Values: mean nearest-neighbour distance and formation energy of 14 crystals that contain zirconium, obtained from r2SCAN+D3(BJ) calculations run in the unnamed plane-wave code. No calculation is needed for the mean atomic mass: the formula gives it.

```
crystal              mean nearest-neighbour distance (Å)  mean atomic mass (u)  formation energy (eV/atom)
ZrTe5 (Cmcm)                                       2.884                 121.5                      -0.574
Zr2Te3Se (P-3m1)                                   2.817                 107.4                      -1.181
ZrSe2 (CdI2 type)                                  2.688                  83.1                      -1.578
Zr3Te2Se2S2 (C2)                                   2.659                  83.4                      -1.492
Zr3PtSe8 (P-3m1)                                   2.615                  91.7                      -1.209
ZrSn2Se2S4 (C2/m)                                  2.600                  68.3                      -0.889
ZrHf2Se2S4 (Cm)                                    2.566                  81.6                      -1.776
Zr3Hf2S10 (C2/m)                                   2.549                  63.4                      -1.886
Zr3Hf4TiS16 (P-3m1)                                2.517                  64.5                      -1.839
SrZrSeO2 (P4/mmm)                                  2.381                  58.0                      -2.835
ZrHfGa2P4F2 (Imm2)                                 2.322                  57.1                      -1.136
Y2Zr2O7 (Fd-3m)                                    2.129                  42.9                      -3.827
Zr3HfO8 (Pmm2)                                     2.092                  48.3                      -3.729
Zr2SiGeO8 (I-4)                                    1.780                  34.3                      -3.121
```

At the extremes of formation energy stand ZrTe5 with -0.574 eV/atom and Y2Zr2O7 with -3.827 eV/atom. Crystals with a higher formation energy mostly have a larger mean nearest-neighbour distance as well. Compare ZrHfGa2P4F2 and ZrSe2: the formation energy is -1.136 eV/atom against -1.578 eV/atom, so higher for ZrHfGa2P4F2, but the mean nearest-neighbour distance of ZrHfGa2P4F2, 2.322 Å, is smaller than the 2.688 Å of ZrSe2. ZrSn2Se2S4 and Zr2Te3Se likewise run against the trend, since the formation energy of ZrSn2Se2S4 is higher, -0.889 eV/atom compared with -1.181 eV/atom, while its mean nearest-neighbour distance is smaller, 2.600 Å compared with 2.817 Å.